Table of electron affinity, ionisation energy and minimum direct gap for films with (11-20) faces that contain sulfur

Each row of the table is one of 14 films with (11-20) faces that contain sulfur. The columns give the electron affinity, ionisation energy and minimum direct gap. All entries were obtained with r2SCAN in the unnamed code. Structures were not relaxed in this step. They had been relaxed beforehand with PBEsol.

```
crystal,crystal structure,film,electron affinity (eV),ionisation energy (eV),minimum direct gap (eV)
Hg5Te2Se2S(11-20),R3m,8.8 Å,4.46,5.325,0.9
Pb5TeSeS3(11-20),R3m,8.6 Å,3.36,4.809,1.5
ZnHgSeS(11-20),R3m,8.1 Å,4.36,5.929,1.6
AlAgS2(11-20),P3m1,5.2 Å,4.34,5.632,1.6
Zn2CdHgS4(11-20),P3m1,9.8 Å,4.04,6.015,2.0
Cd4As2S(11-20),P3m1,4.4 Å,3.34,5.449,2.1
Zn2Cd2TeS3(11-20),P3m1,6.1 Å,3.51,5.782,2.3
Zn4Se3S(11-20),R3m,5.9 Å,3.54,5.985,2.6
MgZn4Se4S(11-20),R3m,8.0 Å,3.41,6.122,2.7
MgCdSeS(11-20),P3m1,6.3 Å,3.46,6.396,2.9
Zn4CdS5(11-20),R3m,3.8 Å,3.26,6.290,3.0
MgZn2CdS4(11-20),P3m1,5.9 Å,3.29,6.335,3.0
ZnS(11-20),P6_3mc,3.8 Å,2.90,6.417,3.5
Mg2Zn3S5(11-20),R3m,3.9 Å,2.97,6.601,3.6
```

The largest electron affinity in the table belongs to Hg5Te2Se2S(11-20), with 4.46 eV. The smallest belongs to ZnS(11-20), with 2.90 eV. Where the minimum direct gap is larger, the electron affinity is mostly smaller. An exception appears with Zn4Se3S(11-20) and Pb5TeSeS3(11-20). With 2.6 eV, Zn4Se3S(11-20) has the larger minimum direct gap, while Pb5TeSeS3(11-20) has 1.5 eV. The electron affinity of Zn4Se3S(11-20), 3.54 eV, is larger than the 3.36 eV of Pb5TeSeS3(11-20). The mean electron affinity is 4.29 eV for the 3 crystals that contain mercury. For the rest it is 3.40 eV.